Table of elastic constant C33, Poisson's ratio and maximum zone-centre phonon frequency without LO shift for crystals of four elements

Below you will find 11 crystals of four elements, each with its elastic constant C33, Poisson's ratio and maximum zone-centre phonon frequency without LO shift as calculated in SevenNet 0.13.0 with SevenNet-l3i5.

\begin{tabular}{lrrr}
\hline
crystal & C33 (GPa) & Poisson's ratio & max. phonon at Γ, no LO shift (cm⁻¹) \\
\hline
Nb3AlPtMo3 (R3) & 284 & 0.346 & 308.76 \\
Al3NiIrRu (P4mm) & 264 & 0.363 & 390.82 \\
NbAlPb2O6 (P4/mmm) & 257 & 0.268 & 682.89 \\
Sr2SnPbO6 (P4/mmm) & 234 & 0.308 & 662.57 \\
Y2ScAlO6 (R-3) & 225 & 0.291 & 687.67 \\
Ti2NbAs2C (P3m1) & 218 & 0.329 & 540.27 \\
Ti2SnPb3O9 (P-3m1) & 191 & 0.247 & 768.80 \\
Ba2GaSbO6 (P4/mmm) & 154 & 0.215 & 609.41 \\
ZnCdNiSn (P3m1) & 132 & 0.380 & 243.84 \\
RbKZn2F6 (P4/mmm) & 118 & 0.289 & 407.14 \\
MgCdPb2As4 (I-4) & 65 & 0.381 & 232.64 \\
\hline
\end{tabular}

The maximum zone-centre phonon frequency without LO shift and the Poisson's ratio mostly move in opposite directions here, with a higher maximum zone-centre phonon frequency without LO shift usually meaning a lower Poisson's ratio. An example that does not fit is Y2ScAlO6, whose maximum zone-centre phonon frequency without LO shift of 687.67 cm⁻¹ is higher than the 609.41 cm⁻¹ of Ba2GaSbO6, while its Poisson's ratio, at 0.291, is higher than the 0.215 of Ba2GaSbO6. Sr2SnPbO6 and RbKZn2F6 go against the trend as well. The maximum zone-centre phonon frequency without LO shift of Sr2SnPbO6 is higher (662.57 cm⁻¹ compared with 407.14 cm⁻¹), but its Poisson's ratio (0.308) is higher than that of RbKZn2F6 (0.289). The maximum zone-centre phonon frequency without LO shift is highest for Ti2SnPb3O9 (768.80 cm⁻¹) and lowest for MgCdPb2As4 (232.64 cm⁻¹). The 5 crystals that contain oxygen have a mean maximum zone-centre phonon frequency without LO shift of 682.27 cm⁻¹, the others one of 353.91 cm⁻¹.